Table of density of states near the Fermi level and outward shift of the neighbours for molybdenum vacancies

Here we list density of states near the Fermi level and outward shift of the neighbours for 8 molybdenum vacancies. The calculations used PBEsol and were run in the unnamed code.

```
crystal	crystal structure	defect	DOS within 0.4 eV of the Fermi level (states/eV per atom)	mean outward shift of neighbours (Å)
ZrHf3Mo8	R3m	Mo vacancy (site 2 of 4), cell of 35 atoms	0.725	-0.095
V3Mo5	Im-3m	Mo vacancy (next to 8 Mo), cell of 31 atoms	0.772	-0.062
WMo3	P4/mmm	Mo vacancy (next to 4 Mo and 4 W), cell of 31 atoms	0.570	-0.017
TaV2MoC4	C2/m	Mo vacancy, cell of 31 atoms	0.433	-0.015
W2Mo	CdI2 type	Mo vacancy, cell of 26 atoms	0.544	-0.013
WMo	C2/m	Mo vacancy (next to 4 Mo and 4 W), cell of 23 atoms	0.581	-0.013
W3Mo2N5	Cm	Mo vacancy (site 1 of 2), cell of 29 atoms	0.440	0.028
ZrHf3WMoN6	R3	Mo vacancy, cell of 47 atoms	0.349	0.104
```

The outward shift of the neighbours is largest for the Mo vacancy in ZrHf3WMoN6 and smallest for the Mo vacancy in ZrHf3Mo8. The values are 0.104 Å and -0.095 Å. As a rule of thumb, a larger outward shift of the neighbours comes with a lower density of states near the Fermi level in this table. Some crystals do not follow it.

One exception is the Mo vacancy in W2Mo. It has a larger outward shift of the neighbours than the Mo vacancy in TaV2MoC4 (-0.013 Å against -0.015 Å), but its density of states near the Fermi level is higher (0.544 states/eV per atom against 0.433 states/eV per atom). Mean outward shift of the neighbours: 0.018 Å for the 5 crystals that contain tungsten, -0.057 Å for the others.